Computed surface energy and mean nearest-neighbour distance of films that contain lithium

The following table collects the calculated surface energy and mean nearest-neighbour distance of 13 films that contain lithium. The calculations were carried out in UPET 0.3.1 at the PET-OMat-S level.

| crystal | crystal structure | film | surface energy (J/m²) | mean nearest-neighbour distance (Å) |
|---|---|---|---|---|
| Li2VAlO4(100) | Pmmn | 6.1 Å | 0.586 | 1.87 |
| LiCu2F5(001) | Cmcm | 9.7 Å | 0.258 | 1.89 |
| Li3Al2GaO6(010) | C2/m | 12.8 Å | 1.853 | 1.93 |
| LiNbO2(11-20) | P6_3/mmc | 5.8 Å | 1.865 | 1.97 |
| LiFeP(100) | P4/nmm | 9.2 Å | 1.514 | 2.31 |
| LiZnFe2As2(110) | Pmma | 5.8 Å | 1.006 | 2.42 |
| LiNbS2(11-20) | P6_3/mmc | 6.7 Å | 1.307 | 2.42 |
| Li2Zn2AsP(11-20) | R3m | 4.1 Å | 0.432 | 2.43 |
| LiCl(001) | rock salt | 10.3 Å | 0.120 | 2.49 |
| LiIr3(100) | Imm2 | 6.7 Å | 2.496 | 2.57 |
| Li2Se(111) | antifluorite | 17.2 Å | 0.278 | 2.58 |
| CaLiAs(10-10) | P-62m | 6.2 Å | 0.882 | 2.74 |
| Li5In4(0001) | P-3m1 | 8.8 Å | 0.480 | 2.87 |

Of all crystals listed, Li5In4(0001) has the largest mean nearest-neighbour distance (2.87 Å) and Li2VAlO4(100) the smallest (1.87 Å). A relation between the surface energy and the mean nearest-neighbour distance is not apparent from these data.